**Calculated band gap and Poisson's ratio of crystals of space group Cmc2_1**

For 15 crystals of space group Cmc2_1, the band gap and Poisson's ratio were calculated with PBEsol using VASP, and the results are given below.

| crystal | band gap (eV) | Poisson's ratio |
|---|---|---|
| Li2SiO3 | 5.154 | 0.238 |
| Al2O3 | 4.162 | 0.288 |
| MgZrTiO5 | 3.270 | 0.320 |
| Mg3TeSe2 | 2.372 | 0.363 |
| Al3As2P | 1.698 | 0.279 |
| Li2S3 | 1.410 | 0.288 |
| CsKS3 | 1.394 | 0.271 |
| Cs2S3 | 1.328 | 0.286 |
| RbKS3 | 1.312 | 0.261 |
| Li2PbO3 | 1.104 | 0.328 |
| TiSi2C3 | 0.910 | 0.295 |
| Sc2AlN3 | 0.707 | 0.317 |
| Cs2Se3 | 0.675 | 0.256 |
| Cs2Te3 | 0.511 | 0.255 |
| CdHg2Se3 | 0.000 | 0.375 |

In this table, the band gap does not follow the Poisson's ratio in any clear way. Of all entries, CdHg2Se3 has the highest Poisson's ratio, at 0.375, and Li2SiO3 the lowest, at 0.238.